## The density and volume per atom of crystals that contain copper from calculation

All values in the table were calculated with r2SCAN in VASP and give the density and volume per atom of 11 crystals that contain copper.

| crystal | density (g/cm³) | volume per atom (Å³) |
|---|---|---|
| Al3Cu2 (P-3m1) | 4.8 | 14.5 |
| Al4CoCu (C2/m) | 4.8 | 13.3 |
| AlInCu2O4 (C2/m) | 5.8 | 11.8 |
| Cu2Si (P4/nmm) | 6.8 | 12.7 |
| Ti2Al6CuPt3 (Cmmm) | 8.6 | 14.6 |
| Al3Cu3Ru4 (C2/m) | 8.7 | 12.9 |
| CuAg4AuSn6 (R-3) | 8.7 | 22.3 |
| Cu5Mo (R-3c) | 9.3 | 12.3 |
| CuAg2Au3Sn2 (Pn-3m) | 12.4 | 18.5 |
| Cu3Ir (Fm-3m) | 12.9 | 12.4 |
| CuW (P4/nmm) | 14.6 | 14.1 |

For these crystals, density and volume per atom are not clearly related. The relation used is density = mean atomic mass / volume per atom, with mass in u, volume in Å³, and a factor of 1.6605 to obtain g/cm³.

Nearly equal density does not imply similar volume per atom: Ti2Al6CuPt3 and CuAg4AuSn6 have 8.6 g/cm³ and 8.7 g/cm³, but 14.6 Å³ and 22.3 Å³. Of all entries, CuAg4AuSn6 has the largest volume per atom and AlInCu2O4 the smallest volume per atom, with 22.3 Å³ and 11.8 Å³.